# Computed Young's modulus, transverse speed of sound, longitudinal speed of sound and mean nearest-neighbour distance of selected crystals of space group I-4m2

The table lists the Young's modulus, transverse speed of sound, longitudinal speed of sound and mean nearest-neighbour distance of 10 crystals of space group I-4m2, calculated with r2SCAN in the unnamed plane-wave code.

| crystal | Young's modulus (GPa) | transverse speed of sound (km/s) | longitudinal speed of sound (km/s) | mean nearest-neighbour distance (Å) |
|---|---|---|---|---|
| Ga3BiAs2 | 90 | 2.429 | 4.188 | 2.525 |
| SrTiNiAs2 | 79 | 2.310 | 4.439 | 2.632 |
| HfPtRuSi2 | 255 | 2.921 | 5.479 | 2.464 |
| TiAl2Ag | 142 | 3.199 | 5.893 | 2.761 |
| Si4Ge5Sn | 136 | 3.592 | 5.909 | 2.433 |
| Al3As2P | 118 | 3.789 | 6.611 | 2.421 |
| HfTaNb2C4 | 536 | 4.553 | 7.472 | 2.244 |
| LaNbSi2O8 | 181 | 3.732 | 7.569 | 1.740 |
| Sc2AsPO8 | 208 | 4.451 | 8.196 | 1.701 |
| TiTaNb2C4 | 543 | 5.064 | 8.332 | 2.198 |

The data show a general trend of longitudinal speed of sound falling with increasing mean nearest-neighbour distance. For TiAl2Ag and Ga3BiAs2 the trend does not hold: TiAl2Ag has the larger mean nearest-neighbour distance (2.761 Å, 2.525 Å for Ga3BiAs2), and its longitudinal speed of sound of 5.893 km/s is higher than the 4.188 km/s of Ga3BiAs2. The largest mean nearest-neighbour distance is found for TiAl2Ag, the smallest mean nearest-neighbour distance for Sc2AsPO8.